Computed maximum shift of a host atom and defect formation energy of point defects in crystals that contain gallium

All values in the following table come from MACE-MPA-0 calculations in MACE and give the maximum shift of a host atom and defect formation energy of 9 point defects in crystals that contain gallium.

| crystal | crystal structure | defect | max. shift of a host atom (Å) | defect formation energy (eV) |
|---|---|---|---|---|
| Hf5Ga3 | P6_3/mcm | Ga interstitial, cell of 33 atoms | 0.2 | −0.16 |
| Ga2SbAs | R3m | H interstitial, cell of 29 atoms | 0.5 | 0.87 |
| Al2GaIn2As5 | R3m | Al-on-As antisite (next to 4 In), cell of 30 atoms | 0.0 | 1.60 |
| AlGa2P3 | P3m1 | P-on-Al antisite (site 2 of 2), cell of 36 atoms | 0.1 | 2.52 |
| Al3Ga3AsP5 | Cm | P interstitial, cell of 25 atoms | 0.7 | 2.89 |
| ScAlGa2O6 | R3 | Ga-on-Al antisite, cell of 40 atoms | 0.1 | 2.91 |
| Al5GaAs6 | P3m1 | Ga vacancy, cell of 47 atoms | 0.3 | 2.96 |
| GaB4P5 | Cm | P vacancy (site 1 of 5), cell of 29 atoms | 0.4 | 3.06 |
| AlGa3O6 | Cm | O vacancy (site 4 of 6), cell of 29 atoms | 0.1 | 6.31 |

The P interstitial in Al3Ga3AsP5 shows the largest maximum shift of a host atom in this set, 0.7 Å, and the Al-on-As antisite in Al2GaIn2As5 the smallest, 0.0 Å. No clear trend links the defect formation energy to the maximum shift of a host atom in the data shown here. The P interstitial in Al3Ga3AsP5 and the Ga-on-Al antisite in ScAlGa2O6 match closely in defect formation energy (2.89 eV versus 2.91 eV) but are well apart in maximum shift of a host atom, where the P interstitial in Al3Ga3AsP5 has 0.7 Å and the Ga-on-Al antisite in ScAlGa2O6 has 0.1 Å. Taken as a group, the 3 crystals that contain phosphorus have a mean maximum shift of a host atom of 0.4 Å, the others one of 0.2 Å.

These energies describe neutral defects, where atoms are exchanged with the pure elements.